Calculated Fermi velocity, density of states near the Fermi level, volume per atom and formation energy of crystals of three elements

We report the Fermi velocity, density of states near the Fermi level, volume per atom and formation energy of 11 crystals of three elements, calculated at the PBEsol level with Quantum ESPRESSO.

| crystal | structure | mean Fermi velocity (×10⁵ m/s) | DOS within 0.2 eV of the Fermi level (states/eV per atom) | volume per atom (Å³) | formation energy (eV/atom) |
|---|---|---|---|---|---|
| CuPtIr | half-Heusler | 2.4 | 1.8 | 15.12 | 0.6197 |
| NaCdO2 | R-3m | 1.2 | 1.4 | 12.76 | -0.9664 |
| AlCo2Mo | Heusler | 2.2 | 1.0 | 12.32 | -0.1931 |
| AlCuIr2 | P4/mmm | 3.1 | 0.9 | 13.01 | -0.3538 |
| Nb2SiC | R-3m | 4.8 | 0.7 | 13.90 | -0.4917 |
| Mn2GaRh | P4/mmm | 3.1 | 0.7 | 13.49 | -0.0731 |
| HfMoC | R3m | 3.3 | 0.6 | 13.89 | -0.4339 |
| ZrHfB2 | P4/mmm | 6.6 | 0.6 | 14.06 | -0.4116 |
| NbOF2 | P4/mmm | 4.4 | 0.5 | 15.83 | -2.8170 |
| GaAuTe2 | P-3m1 | 7.6 | 0.4 | 24.21 | -0.0554 |
| LiIn2Pt | Heusler | 10.9 | 0.2 | 17.20 | -0.5317 |

With 24.21 Å³, the volume per atom of GaAuTe2 is the largest in the set. At the other end, AlCo2Mo has 12.32 Å³. In general, Fermi velocity and volume per atom rise together in this set. For HfMoC and CuPtIr, the trend is reversed: 3.3 ×10⁵ m/s against 2.4 ×10⁵ m/s in Fermi velocity, but 13.89 Å³ against 15.12 Å³ in volume per atom, so the volume per atom of HfMoC is smaller. Likewise, ZrHfB2 shows a higher Fermi velocity than NbOF2 (6.6 ×10⁵ m/s versus 4.4 ×10⁵ m/s), while its volume per atom (14.06 Å³) is smaller than that of NbOF2 (15.83 Å³).